Computed with PBE (VASP 6.6.1): minimum direct gap and electron affinity for 10 films that contain cadmium.

<table>
<tr><th>crystal</th><th>crystal structure</th><th>film</th><th>minimum direct gap (eV)</th><th>electron affinity (eV)</th></tr>
<tr><td>ZnCdHgSe3(11-20)</td><td>P3m1</td><td>6.4 Å</td><td>1.23</td><td>4.35</td></tr>
<tr><td>Zn2Cd3S5(010)</td><td>Cm</td><td>4.0 Å</td><td>2.31</td><td>3.72</td></tr>
<tr><td>ZnCd4Te5(100)</td><td>Imm2</td><td>4.6 Å</td><td>1.99</td><td>3.42</td></tr>
<tr><td>ZnCd2Te3(100)</td><td>I-4m2</td><td>4.6 Å</td><td>1.93</td><td>3.42</td></tr>
<tr><td>ZnCd2S3(100)</td><td>I-4m2</td><td>8.1 Å</td><td>1.78</td><td>4.19</td></tr>
<tr><td>CdS(110)</td><td>zinc blende</td><td>16.5 Å</td><td>1.37</td><td>4.63</td></tr>
<tr><td>CdPdO2(110)</td><td>Pmna</td><td>7.0 Å</td><td>0.54</td><td>4.81</td></tr>
<tr><td>CdHgS2(11-20)</td><td>R3m</td><td>10.5 Å</td><td>0.97</td><td>4.79</td></tr>
<tr><td>Be3CdTe2S2(11-20)</td><td>R3m</td><td>7.8 Å</td><td>1.92</td><td>3.51</td></tr>
<tr><td>Cd2SeS(11-20)</td><td>P3m1</td><td>6.4 Å</td><td>1.83</td><td>4.11</td></tr>
</table>

Where the electron affinity is larger, the minimum direct gap is mostly smaller. An exception: Zn2Cd3S5(010) has a larger electron affinity than ZnCd2Te3(100) (3.72 eV, 3.42 eV), and still its minimum direct gap is larger (2.31 eV, 1.93 eV). Zn2Cd3S5(010) tops the table in minimum direct gap with 2.31 eV, while CdPdO2(110) sits at the bottom with 0.54 eV. Mean minimum direct gap: 1.85 eV for the 5 crystals that contain zinc, 1.33 eV for the others.